### Computed change in volume per atom and distance to the site's neighbours of europium-doped crystals

Each of the 6 europium-doped crystals in the table has been treated with MACE-MPA-0 in MACE 0.3.16, and the change in volume per atom and distance to the site's neighbours given there are the results of these calculations.

\begin{tabular}{lrrrr}
\hline
crystal & crystal structure & defect & change in volume (\%) & mean distance to neighbours (Å) \\
\hline
SrHfP2 & R-3m & Eu-doped, cell of 28 atoms & -0.7 & 2.967 \\
BaSr & CsCl type & Eu-doped, cell of 32 atoms & -0.7 & 4.167 \\
K2MgH4 & I4/mmm & Eu-doped, +3.6\% biaxial strain in the (001) plane, cell of 63 atoms & -0.2 & 2.577 \\
La2O3 & P-3m1 & Eu-doped, cell of 45 atoms & -0.1 & 2.561 \\
Lu2NbVO8 & I-4 & Eu-doped, cell of 24 atoms & 2.6 & 2.444 \\
GaN & zinc blende & Eu-doped, cell of 32 atoms & 3.4 & 2.270 \\
\hline
\end{tabular}

Broadly speaking, distance to the site's neighbours and change in volume per atom move in opposite directions: the crystals whose distance to the site's neighbours is larger mostly show a smaller change in volume per atom. The distance to the site's neighbours ranges from 2.270 Å for Eu-doped GaN to 4.167 Å for Eu-doped BaSr.